# Minimum direct gap and density for a set of crystals of space group R-3m

The table below lists the minimum direct gap and density of 8 crystals of space group R-3m, all calculated with PBE in VASP 6.6.1.

```
crystal     minimum direct gap (eV)  density (g/cm³)
Na2HCl                        4.069             1.80
Sr2NCl                        1.940             3.96
BaCaF4                        6.492             4.07
Rb2CdSe2O6                    3.639             4.47
GaN                           1.187             5.63
Ga3NO3                        1.669             6.01
SnPb4S5                       0.273             6.89
NbAgN2                        1.107             7.42
```

Crystals whose minimum direct gap is larger mostly turn out to have a lower density. One exception concerns BaCaF4 and Na2HCl. The minimum direct gap is larger for BaCaF4 (6.492 eV) than for Na2HCl (4.069 eV), while the density of BaCaF4, at 4.07 g/cm³, is higher than that of Na2HCl, at 1.80 g/cm³. Of the crystals in the table, NbAgN2 has the highest density (7.42 g/cm³) and Na2HCl has the lowest density (1.80 g/cm³).